For 10 films with (110) faces we compute the electron affinity, ionisation energy and minimum direct gap with PBE in VASP 6.6.1. The table gives the values.

```
crystal       crystal structure                     film  electron affinity (eV)  ionisation energy (eV)  minimum direct gap (eV)
CsH(110)              CsCl type                   16.3 Å                   0.773                     2.8                     2.70
C(110)                  diamond         16.4 Å, H-capped                   0.989                     3.0                     2.00
BaSrO2(110)              P4/mmm                    8.2 Å                   1.201                     3.0                     1.84
KCl(110)                      –    9 Å, K at the surface                   1.502                     5.8                     4.33
NaLaO2(110)            I4_1/amd                    5.1 Å                   1.906                     3.0                     1.14
NaLiCl2(110)                  –   8 Å, Li at the surface                   2.355                     6.9                     4.53
Na2Se(110)                    –  10 Å, Na at the surface                   2.587                     4.6                     2.07
GaSb(110)                     –  13 Å, Sb at the surface                   4.078                     4.5                     0.52
BN(110)             zinc blende                   16.6 Å                   4.167                     6.7                     3.00
HgTe(110)                     –   7 Å, Te at the surface                   4.254                     4.9                     0.69
```

The table shows a tendency for the electron affinity to increase with the ionisation energy. A comparison of KCl(110) and GaSb(110) runs against this tendency. KCl(110) has the higher ionisation energy of the two (5.8 eV against 4.5 eV), while its electron affinity (1.502 eV) is smaller than that of GaSb(110) (4.078 eV). NaLiCl2(110) has the highest ionisation energy in the table (6.9 eV), and CsH(110) has the lowest ionisation energy (2.8 eV).